### Crystals of space group Fm-3m compared by minimum direct gap, transverse speed of sound and longitudinal speed of sound

Listed below are 12 crystals of space group Fm-3m together with their minimum direct gap, transverse speed of sound and longitudinal speed of sound, as calculated in VASP at the r2SCAN level.

| crystal | minimum direct gap (eV) | transverse speed of sound (km/s) | longitudinal speed of sound (km/s) |
|---|---|---|---|
| NbAlPb2O6 | 3.186 | 3.383 | 6.09 |
| Sr2HfGeO6 | 5.384 | 4.057 | 7.00 |
| Sr2TiSnO6 | 3.583 | 4.309 | 7.46 |
| Rb2PtI6 | 0.633 | 1.076 | 1.98 |
| Cs2AgAsBr6 | 2.112 | 1.600 | 3.04 |
| K2SnCl6 | 2.982 | 1.787 | 3.23 |
| Rb2SnCl6 | 3.058 | 1.598 | 2.84 |
| Ba2TiSnO6 | 3.401 | 4.055 | 6.92 |
| Cs2SnCl6 | 3.208 | 1.366 | 2.44 |
| SrGe2PbO6 | 0.699 | 4.011 | 6.77 |
| Ca2NbAlO6 | 3.475 | 5.106 | 8.87 |
| Sr6BiPN2 | 0.701 | 2.942 | 4.69 |

- The largest minimum direct gap in the table belongs to Sr2HfGeO6, at 5.384 eV, and the smallest to Rb2PtI6, at 0.633 eV.
- There is a tendency, rather than a strict rule, for a higher longitudinal speed of sound to accompany a larger minimum direct gap.
- Compare SrGe2PbO6 with Cs2SnCl6. The longitudinal speed of sound is 6.77 km/s for SrGe2PbO6 and 2.44 km/s for Cs2SnCl6, so SrGe2PbO6 has the higher longitudinal speed of sound, but its minimum direct gap is smaller: 0.699 eV against 3.208 eV.
- Consider K2SnCl6 2.982 eV, Rb2SnCl6 3.058 eV, Cs2SnCl6 3.208 eV. Here a single element moves down its group, and with each step the minimum direct gap becomes larger.